Elastic constant C33, Young's modulus and minimum optical phonon frequency of crystals that contain zirconium

For 17 crystals that contain zirconium, elastic constant C33, Young's modulus and minimum optical phonon frequency were computed using PBEsol in VASP, and the results are collected below.

```
crystal      structure  C33 (GPa)  Young's modulus (GPa)  min. optical phonon at Γ (cm⁻¹)
ZrTi2CN2        I4/mmm      628.0                 454.38                           215.66
ZrHf3N4         P4/mmm      629.6                 426.94                           107.94
Zr2HfN3          P-3m1      442.3                 412.97                           125.58
Zr2HfNbN4        P-6m2      555.2                 411.64                           105.28
ZrTiNbN3          I4mm      566.0                 402.05                           155.80
ZrTiN2           P-6m2      585.1                 379.70                           212.03
ZrTiO4            R-3m      325.9                 263.74                          -181.31
ZrNi2Si2        I4/mmm      293.7                 229.50                           171.56
BaZr2PbO6       P4/mmm      324.8                 223.27                           -94.69
ZrRu2Si2        I4/mmm      314.9                 221.50                           105.05
ZrTiC              R3m      205.0                 199.81                           227.63
Zr3Al3Cu2Pt      P-62m      218.2                 195.32                           119.30
ZrNiSi4           R-3m      295.2                 192.28                           130.92
ZrTaAl2         P4/mmm      184.0                 168.12                           103.27
Zr4AuP          P4/mcc      198.3                 163.32                            85.30
SrZrSeO2        P4/mmm      164.1                 155.05                          -159.65
Zr5Se4            I4/m      153.1                 102.47                            87.25
```

In general, Young's modulus and elastic constant C33 go up together here, with a few departures. Not every pair fits. Zr2HfN3 has 412.97 GPa for the Young's modulus and ZrTiN2 has 379.70 GPa, but the elastic constant C33 of Zr2HfN3 (442.3 GPa) is lower than that of ZrTiN2 (585.1 GPa). Splitting the table, the 6 crystals that contain nitrogen give a mean Young's modulus of 414.61 GPa, and the remaining ones 192.22 GPa. Of all entries, ZrTi2CN2 has the highest Young's modulus (454.38 GPa) and Zr5Se4 the lowest (102.47 GPa).

Phonon table: frequencies listed as negative are imaginary. An imaginary frequency shows that this form of the structure is not stable. Some of these crystals exist only on paper. Calculations like these cannot say which ones can be made.